### Crystals that contain calcium compared by band gap, volume per atom, maximum zone-centre phonon frequency without LO shift and minimum optical phonon frequency

The table covers 8 crystals that contain calcium. Each row gives band gap, volume per atom, maximum zone-centre phonon frequency without LO shift and minimum optical phonon frequency as calculated with r2SCAN, using VASP.

```
crystal	structure	band gap (eV)	volume per atom (Å³)	max. phonon at Γ, no LO shift (cm⁻¹)	min. optical phonon at Γ (cm⁻¹)
CaHgBi	half-Heusler	0.000	31.477	138	81
Ca3Ag3BiP2	P-6	0.000	22.090	234	57
CaGa2	cubic Laves	0.000	20.372	217	100
CaBi3	Cu3Au type	0.000	30.799	133	57
CaMgSi	Pnma	0.155	22.782	301	126
CaMn2Sb2	P-3m1	0.414	26.479	214	65
CaZrN2	R-3m	0.830	13.331	615	133
CaHfO3	cubic perovskite	4.289	13.463	636	-154
```

I see a tendency for the band gap to be larger in crystals whose maximum zone-centre phonon frequency without LO shift is higher. Compare Ca3Ag3BiP2 with CaMn2Sb2. The maximum zone-centre phonon frequency without LO shift is 234 cm⁻¹ for Ca3Ag3BiP2 and 214 cm⁻¹ for CaMn2Sb2. The band gap is 0.000 eV and 0.414 eV. So Ca3Ag3BiP2 has the higher maximum zone-centre phonon frequency without LO shift and yet the smaller band gap. The negative values in the table mark imaginary frequencies, and an imaginary frequency shows that the structure isn't stable in this form.